## Calculated isotopically pure lattice thermal conductivity at 300 K, formation energy and volume per atom of crystals of space group I-4m2 that contain phosphorus

The table below lists the isotopically pure lattice thermal conductivity at 300 K, formation energy and volume per atom of 6 crystals of space group I-4m2 that contain phosphorus, all calculated with r2SCAN in the unnamed plane-wave code.

```
crystal,"lattice thermal conductivity at 300 K, single isotopes (W/(m K))",formation energy (eV/atom),volume per atom (Å³)
GaIn2As2P,24.56,-0.3910,25.6
Ga3As2P,37.30,-0.4724,21.9
AlGa4P5,52.38,-0.5678,20.3
Al2In3P5,27.48,-0.5054,23.5
Ga3In2P5,47.94,-0.4380,22.4
AlGa2In2P5,36.36,-0.4881,22.4
```

As a rule, though not a strict one, the volume per atom decreases as the isotopically pure lattice thermal conductivity at 300 K increases. Compare Ga3In2P5 and Ga3As2P. Ga3In2P5 has the higher isotopically pure lattice thermal conductivity at 300 K, 47.94 W/(m K) against 37.30 W/(m K), yet the volume per atom of Ga3In2P5, at 22.4 Å³, is larger than the 21.9 Å³ of Ga3As2P. At the top end of the volume per atom values sits GaIn2As2P with 25.6 Å³. At the bottom end is AlGa4P5 with 20.3 Å³.